Volume per atom and elastic constant C11 in crystals of four elements, calculated values

For 13 crystals of four elements, the table gives the volume per atom and elastic constant C11 as calculated with SevenNet-l3i5 using SevenNet 0.13.0.

```
crystal      structure  volume per atom (Å³)  C11 (GPa)
AlGaInN3          I4mm                11.341        417
BaSrHf2O6       P4/mmm                14.517        322
Co3PtSi3Ge          R3                12.153        271
La2AlRuO6       P4/mmm                11.918        248
MnCoMo2Ge2        P3m1                13.773        246
HfZnIn2O6        P-6m2                13.190        206
Ti2Co2NiSi4       P3m1                14.084        199
InAg2AuPd          R3m                18.537        100
Zn2CdHgS4         P3m1                23.364         81
Al2BSb2As         P3m1                24.027         65
Mg4Hg2TeSe5       P3m1                29.352         62
SrLi4CS          P-6m2                17.871         13
Cs4NbGaBr12       R-3m                40.070         13
```

The volume per atom ranges from 11.341 Å³ for AlGaInN3 to 40.070 Å³ for Cs4NbGaBr12. Where the elastic constant C11 is higher, the volume per atom is usually smaller. BaSrHf2O6 runs against this: its elastic constant C11 is higher than that of HfZnIn2O6 (322 GPa against 206 GPa), yet its volume per atom is larger (14.517 Å³ against 13.190 Å³).